### Crystals of space group P3m1 and their lattice parameter a and density of states near the Fermi level

Below are 6 crystals of space group P3m1. Their lattice parameter a and density of states near the Fermi level were calculated with PBE+D3(BJ). The program was GPAW.

```
crystal    a (Å)  DOS within 0.2 eV of the Fermi level (states/eV per atom)
Pt2Se3S     3.72                                                        0.2
HfReSe2S2   3.44                                                        0.5
NbMoSe2S2   3.28                                                        0.5
ZrVSe3S     3.53                                                        0.3
NbVTeS3     3.32                                                        0.6
Al2GePbI2   4.03                                                        0.3
```

No crystal in the table has a lattice parameter a above that of Al2GePbI2, which is 4.03 Å. No crystal has one below that of NbMoSe2S2, which is 3.28 Å. As a rule, a larger lattice parameter a goes with a lower density of states near the Fermi level in this table. The tendency does not hold for NbVTeS3 and NbMoSe2S2. The lattice parameter a of NbVTeS3 is 3.32 Å, that of NbMoSe2S2 is 3.28 Å. The density of states near the Fermi level of NbVTeS3 is 0.6 states/eV per atom, that of NbMoSe2S2 is 0.5 states/eV per atom, so it is higher for NbVTeS3.